Below are mean nearest-neighbour distance, band gap and density for 10 crystals of four elements. The values were computed with r2SCAN+rVV10, using the unnamed code. Mean atomic mass: from the formula, not from the calculations.

```json
[
  {"crystal": "HfTi2GeO8 (Pm)", "mean nearest-neighbour distance (Å)": 1.8369, "band gap (eV)": 3.6, "mean atomic mass (u)": 39.6, "density (g/cm³)": 3.835},
  {"crystal": "Mg2Zn3CdO6 (R3)", "mean nearest-neighbour distance (Å)": 1.9768, "band gap (eV)": 1.7, "mean atomic mass (u)": 37.8, "density (g/cm³)": 5.082},
  {"crystal": "Zr2TiSnO8 (I-42m)", "mean nearest-neighbour distance (Å)": 1.9803, "band gap (eV)": 2.7, "mean atomic mass (u)": 39.8, "density (g/cm³)": 6.041},
  {"crystal": "BaTi2PbO6 (I4mm)", "mean nearest-neighbour distance (Å)": 2.0387, "band gap (eV)": 2.3, "mean atomic mass (u)": 53.6, "density (g/cm³)": 7.011},
  {"crystal": "TiVCN (R3m)", "mean nearest-neighbour distance (Å)": 2.0794, "band gap (eV)": 0.0, "mean atomic mass (u)": 31.2, "density (g/cm³)": 5.630},
  {"crystal": "RuW3CN3 (P3m1)", "mean nearest-neighbour distance (Å)": 2.1035, "band gap (eV)": 0.0, "mean atomic mass (u)": 88.3, "density (g/cm³)": 14.377},
  {"crystal": "La2ZrCoO6 (Fm-3m)", "mean nearest-neighbour distance (Å)": 2.1546, "band gap (eV)": 0.0, "mean atomic mass (u)": 52.4, "density (g/cm³)": 6.742},
  {"crystal": "Al2GaAs2P (Cm)", "mean nearest-neighbour distance (Å)": 2.3941, "band gap (eV)": 1.7, "mean atomic mass (u)": 50.8, "density (g/cm³)": 3.857},
  {"crystal": "GaIn3Se3S (Pm)", "mean nearest-neighbour distance (Å)": 2.5222, "band gap (eV)": 0.9, "mean atomic mass (u)": 85.4, "density (g/cm³)": 5.191},
  {"crystal": "YGa3GeTe7 (P3m1)", "mean nearest-neighbour distance (Å)": 2.8304, "band gap (eV)": 0.0, "mean atomic mass (u)": 105.3, "density (g/cm³)": 6.131}
]
```

Of the crystals listed, 5 contain oxygen. Their mean band gap is 2.1 eV, against 0.5 eV for the others. The table shows a tendency toward a smaller band gap in crystals with a larger mean nearest-neighbour distance. Against the tendency: mean nearest-neighbour distance 2.3941 Å for Al2GaAs2P and 2.0794 Å for TiVCN, band gap 1.7 eV and 0.0 eV. The band gap of Al2GaAs2P is thus larger despite its larger mean nearest-neighbour distance.